# Calculated lattice parameter a and Debye temperature of crystals of space group Pm-3

Here are 10 crystals of space group Pm-3 with their lattice parameter a and Debye temperature, all calculated with SevenNet-0 in SevenNet 0.13.0.

\begin{tabular}{lrr}
\hline
crystal & a (Å) & elastic Debye temperature (K) \\
\hline
Nb6GaPt & 5.2061 & 284.83 \\
V6AlSn & 4.8902 & 365.71 \\
Nb6BiSb & 5.3520 & 290.21 \\
AlPtMo6 & 5.0010 & 380.88 \\
Nb6CoRh & 5.1386 & 303.78 \\
V6GeSn & 4.8681 & 358.53 \\
Nb6AlIn & 5.2820 & 315.21 \\
V6SiSn & 4.8372 & 390.51 \\
V6SnSb & 4.9517 & 337.73 \\
Nb6GaPb & 5.2856 & 287.24 \\
\hline
\end{tabular}

V6SiSn has the highest Debye temperature in the table, 390.51 K, and Nb6GaPt the lowest, 284.83 K. On the whole, the lattice parameter a falls as the Debye temperature rises: where the Debye temperature is higher, the lattice parameter a tends to be smaller. Compare Nb6BiSb with Nb6GaPt. The Debye temperature is 290.21 K for Nb6BiSb and 284.83 K for Nb6GaPt. The lattice parameter a is 5.3520 Å and 5.2061 Å. So Nb6BiSb has the higher Debye temperature and yet the larger lattice parameter a. Another exception comes from AlPtMo6 and V6GeSn. The Debye temperature of AlPtMo6 is higher, at 380.88 K compared with 358.53 K for V6GeSn, but AlPtMo6 still shows a lattice parameter a of 5.0010 Å, which is larger than the 4.8681 Å of V6GeSn. The mean Debye temperature is 296.25 K among the crystals that contain niobium (there are 5) and 366.67 K among the others.